The table below lists the calculated density of states near the Fermi level and work function of 9 films with (010) faces, obtained with BLYP in SIESTA 5.4.2. The geometries were taken from an earlier relaxation carried out with PBE.

<table>
<tr><th>crystal</th><th>crystal structure</th><th>film</th><th>DOS within 0.2 eV of the Fermi level (states/eV per atom)</th><th>work function (eV)</th></tr>
<tr><td>Mo2C(010)</td><td>Pbcn</td><td>6.1 Å</td><td>0.81</td><td>3.542</td></tr>
<tr><td>TiVSi4(010)</td><td>Amm2</td><td>3.5 Å</td><td>1.20</td><td>3.976</td></tr>
<tr><td>Nb2CS(010)</td><td>Imm2</td><td>6.4 Å</td><td>0.41</td><td>4.478</td></tr>
<tr><td>Zr3Ru2WSi3(010)</td><td>Amm2</td><td>11.9 Å</td><td>0.64</td><td>3.222</td></tr>
<tr><td>ZrHfSi2(010)</td><td>Pmc2_1</td><td>15.9 Å</td><td>0.58</td><td>3.186</td></tr>
<tr><td>Al2NiCu(010)</td><td>Cm</td><td>8.7 Å</td><td>0.40</td><td>3.791</td></tr>
<tr><td>NbW(010)</td><td>Cmmm</td><td>9.1 Å</td><td>0.91</td><td>3.727</td></tr>
<tr><td>Pt2SiGe(010)</td><td>P2_1/m</td><td>7.3 Å</td><td>0.41</td><td>4.297</td></tr>
<tr><td>PtRu2(010)</td><td>Immm</td><td>5.7 Å</td><td>1.48</td><td>4.429</td></tr>
</table>

Within this table, the work function and the density of states near the Fermi level show no clear relation to each other. The largest work function in the table belongs to Nb2CS(010) (4.478 eV), and the smallest to ZrHfSi2(010) (3.186 eV). Nb2CS(010) and PtRu2(010) have nearly the same work function (4.478 eV and 4.429 eV), yet their density of states near the Fermi level values differ clearly, at 0.41 states/eV per atom and 1.48 states/eV per atom.